Table 1 gives calculated values of formation energy, transverse speed of sound and shear modulus for 11 crystals of space group Fmm2. The calculations used r2SCAN and were run in the unnamed code.

\begin{tabular}{lrrr}
\hline
crystal & formation energy (eV/atom) & transverse speed of sound (km/s) & shear modulus (GPa) \\
\hline
Si9Ge2Sn & 0.153 & 3.84 & 46 \\
Si9GeSn2 & 0.183 & 3.63 & 43 \\
Si3Sn & 0.208 & 3.45 & 40 \\
AlGaIn2As2P2 & -0.461 & 2.91 & 39 \\
Ga3InSb2As2 & -0.296 & 2.51 & 35 \\
ZnCu2SnSe2S2 & -0.524 & 2.37 & 29 \\
GaIn3Sb2As2 & -0.291 & 2.22 & 27 \\
Zn3CdTe2Se2 & -0.666 & 2.04 & 23 \\
ZnCu2PbSe2S2 & -0.448 & 1.98 & 23 \\
TiZnCu2Se2S2 & -0.817 & 2.14 & 22 \\
ZnCd3Te2Se2 & -0.654 & 1.74 & 17 \\
\hline
\end{tabular}

The data show a tendency for the formation energy and the shear modulus to move together. A crystal with a higher formation energy mostly has a higher shear modulus. A counterexample is found in GaIn3Sb2As2 and AlGaIn2As2P2. With -0.291 eV/atom against -0.461 eV/atom, GaIn3Sb2As2 has the higher formation energy. With 27 GPa against 39 GPa, its shear modulus is still lower than that of AlGaIn2As2P2.